## Overview of the calculated density, volume per atom and isotopically pure lattice thermal conductivity at 300 K of crystals of space group P-3m1

Calculations with PET-OMat-S in UPET were carried out for 17 crystals of space group P-3m1. The resulting density, volume per atom and isotopically pure lattice thermal conductivity at 300 K are summarized in the table. The mean atomic mass is not a result of the calculations but follows directly from the chemical formula.

| crystal | density (g/cm³) | volume per atom (Å³) | lattice thermal conductivity at 300 K, single isotopes (W/(m K)) | mean atomic mass (u) |
|---|---|---|---|---|
| Li2ZrN2 | 4.3 | 10.2 | 10.13 | 26.62 |
| CaBe2P2 | 2.5 | 16.1 | 22.05 | 24.01 |
| LiIrS2 | 6.8 | 16.1 | 12.26 | 65.82 |
| La2O3 | 6.5 | 16.6 | 2.76 | 65.16 |
| CaZn2P2 | 4.0 | 19.4 | 5.08 | 46.56 |
| CaMg2P2 | 2.3 | 21.8 | 6.76 | 30.13 |
| SrZn2As2 | 5.3 | 23.0 | 3.67 | 73.64 |
| CaMg2As2 | 3.3 | 23.8 | 5.43 | 47.71 |
| SrCd2P2 | 5.1 | 24.4 | 3.25 | 74.88 |
| SrMg2As2 | 3.7 | 25.5 | 5.86 | 57.21 |
| BaCd2P2 | 5.4 | 26.2 | 3.71 | 84.82 |
| SrCd2As2 | 5.8 | 26.5 | 2.13 | 92.46 |
| La2S3 | 4.6 | 26.9 | 1.86 | 74.80 |
| BaMg2As2 | 4.0 | 27.6 | 4.38 | 67.16 |
| La2Se3 | 5.6 | 30.5 | 1.05 | 102.95 |
| BaMg2Sb2 | 4.3 | 33.1 | 4.54 | 85.89 |
| BaCa2As2 | 3.6 | 33.5 | 2.40 | 73.47 |

The highest isotopically pure lattice thermal conductivity at 300 K in the table is found for CaBe2P2 (22.05 W/(m K)), and the lowest isotopically pure lattice thermal conductivity at 300 K for La2Se3 (1.05 W/(m K)). An inverse relation between mean atomic mass and isotopically pure lattice thermal conductivity at 300 K is seen: the crystals with a higher mean atomic mass mostly show a lower isotopically pure lattice thermal conductivity at 300 K. An exception to this tendency is provided by BaMg2Sb2 and La2O3: BaMg2Sb2 has the higher mean atomic mass of the two (85.89 u against 65.16 u), yet its isotopically pure lattice thermal conductivity at 300 K (4.54 W/(m K)) is higher than that of La2O3 (2.76 W/(m K)). For the remaining crystals the mean isotopically pure lattice thermal conductivity at 300 K is 6.55 W/(m K), whereas for the 3 crystals that contain lanthanum it is 1.89 W/(m K).